Calculated substitution energy, distance to the site's neighbours and change in volume per atom for point defects in crystals that contain indium

Here we have 13 point defects in crystals that contain indium, and for each of them the substitution energy, distance to the site's neighbours and change in volume per atom as calculated with PBEsol. The calculations were run in VASP 6.6.1.

| crystal | crystal structure | defect | substitution energy (eV) | mean distance to neighbours (Å) | change in volume (%) |
|---|---|---|---|---|---|
| Al2In4Sb5P | P3m1 | Se-doped, cell of 36 atoms | -0.450 | 2.70 | -0.5 |
| InSb | zinc blende | Gd-doped, cell of 32 atoms | -0.394 | 2.98 | 1.4 |
| In2Pt8As | P4/mmm | Ga-doped, cell of 44 atoms | -0.106 | 2.78 | -0.6 |
| Al2In | CdI2 type | Cd-doped, cell of 27 atoms | 0.030 | 3.06 | 1.2 |
| AlGa2In2P5 | R3m | Mg-doped, cell of 30 atoms | 0.129 | 2.47 | -0.6 |
| AlIn2As3 | I-4m2 | Se-doped, cell of 30 atoms | 0.161 | 2.66 | 1.2 |
| InSnBrO3 | Pmmm | Sb-doped, cell of 24 atoms | 0.236 | 2.08 | 0.4 |
| Al3InSb3As | R3m | Hg-doped, cell of 32 atoms | 0.464 | 2.74 | -0.6 |
| Al2In4SbAs5 | Cm | Ge-doped, cell of 24 atoms | 1.254 | 2.58 | 0.9 |
| ScInN2 | P4/mmm | Se-doped, cell of 32 atoms | 2.393 | 2.53 | 4.9 |
| In4SeS3 | Pm | N-doped, cell of 32 atoms | 2.789 | 2.13 | -3.5 |
| AlInCdO4 | R3m | Sn-doped, cell of 28 atoms | 3.861 | 2.04 | 4.0 |
| Zn2Al3InO8 | Cm | N-doped, cell of 28 atoms | 4.956 | 2.05 | 0.3 |

The substitution energy spans from -0.450 eV for Se-doped Al2In4Sb5P up to 4.956 eV for N-doped Zn2Al3InO8. If we compare the distance to the site's neighbours with the substitution energy, the one generally rises as the other falls, though not in every case.

The tendency does not always hold. For Cd-doped Al2In the distance to the site's neighbours is 3.06 Å, for Se-doped Al2In4Sb5P it is 2.70 Å. The substitution energy of Cd-doped Al2In is 0.030 eV, which is higher than the -0.450 eV of Se-doped Al2In4Sb5P. A second exception concerns Hg-doped Al3InSb3As and Mg-doped AlGa2In2P5. Hg-doped Al3InSb3As has the larger distance to the site's neighbours, 2.74 Å against 2.47 Å, yet its substitution energy is higher than that of Mg-doped AlGa2In2P5, 0.464 eV against 0.129 eV. Averaged over the 3 crystals that contain oxygen, the substitution energy comes to 3.018 eV. For the remaining crystals the mean is 0.627 eV. We treat the defects as neutral, with energies for atoms exchanged with the pure elements.